# Electron affinity, band gap and ionisation energy of films with (010) faces

This table contains 14 films with (010) faces. Their electron affinity, band gap and ionisation energy were computed with r2SCAN in VASP. The structures used had been relaxed beforehand with PBE.

```json
[
  {"crystal": "RuP4(010)", "crystal structure": "P-1", "film": "13.2 Å", "electron affinity (eV)": 5.05, "band gap (eV)": 0.277, "ionisation energy (eV)": 5.33},
  {"crystal": "TiVO4(010)", "crystal structure": "Cmmm", "film": "6.6 Å", "electron affinity (eV)": 5.36, "band gap (eV)": 0.385, "ionisation energy (eV)": 5.75},
  {"crystal": "Al3AsP2(010)", "crystal structure": "Imm2", "film": "5.9 Å", "electron affinity (eV)": 5.09, "band gap (eV)": 0.463, "ionisation energy (eV)": 5.55},
  {"crystal": "Ge2SnTe3(010)", "crystal structure": "Cm", "film": "4.3 Å", "electron affinity (eV)": 4.14, "band gap (eV)": 0.636, "ionisation energy (eV)": 4.78},
  {"crystal": "Si4GeC3(010)", "crystal structure": "Cm", "film": "8.1 Å", "electron affinity (eV)": 4.24, "band gap (eV)": 0.690, "ionisation energy (eV)": 4.93},
  {"crystal": "GaIn3Sb4(010)", "crystal structure": "Cm", "film": "11.6 Å", "electron affinity (eV)": 4.02, "band gap (eV)": 0.730, "ionisation energy (eV)": 4.75},
  {"crystal": "SnPb2SeS2(010)", "crystal structure": "Cm", "film": "6.4 Å", "electron affinity (eV)": 3.84, "band gap (eV)": 0.744, "ionisation energy (eV)": 4.59},
  {"crystal": "Al2CO(010)", "crystal structure": "Ima2", "film": "7.8 Å", "electron affinity (eV)": 3.41, "band gap (eV)": 0.905, "ionisation energy (eV)": 4.31},
  {"crystal": "Pb2O3(010)", "crystal structure": "P2_1/c", "film": "11.5 Å", "electron affinity (eV)": 4.16, "band gap (eV)": 1.095, "ionisation energy (eV)": 5.26},
  {"crystal": "BaSeS(010)", "crystal structure": "Cc", "film": "7.4 Å", "electron affinity (eV)": 2.58, "band gap (eV)": 1.359, "ionisation energy (eV)": 3.94},
  {"crystal": "ScInS3(010)", "crystal structure": "Cm", "film": "7.6 Å", "electron affinity (eV)": 4.83, "band gap (eV)": 1.862, "ionisation energy (eV)": 6.69},
  {"crystal": "HfO2(010)", "crystal structure": "P2_1/c", "film": "10.4 Å", "electron affinity (eV)": 1.55, "band gap (eV)": 2.256, "ionisation energy (eV)": 3.80},
  {"crystal": "NaNO2(010)", "crystal structure": "Imm2", "film": "5.5 Å", "electron affinity (eV)": 3.71, "band gap (eV)": 2.987, "ionisation energy (eV)": 6.70},
  {"crystal": "TiO2(010)", "crystal structure": "Pbca", "film": "4.6 Å", "electron affinity (eV)": 4.77, "band gap (eV)": 3.715, "ionisation energy (eV)": 8.48}
]
```

Crystals with a higher ionisation energy tend to have a larger electron affinity as well. The tendency is not followed by NaNO2(010) and Si4GeC3(010). Although the ionisation energy of NaNO2(010) is higher (6.70 eV against 4.93 eV), its electron affinity is smaller than that of Si4GeC3(010) (3.71 eV against 4.24 eV). With 8.48 eV, the ionisation energy of TiO2(010) is the highest in the table. That of HfO2(010), 3.80 eV, is the lowest.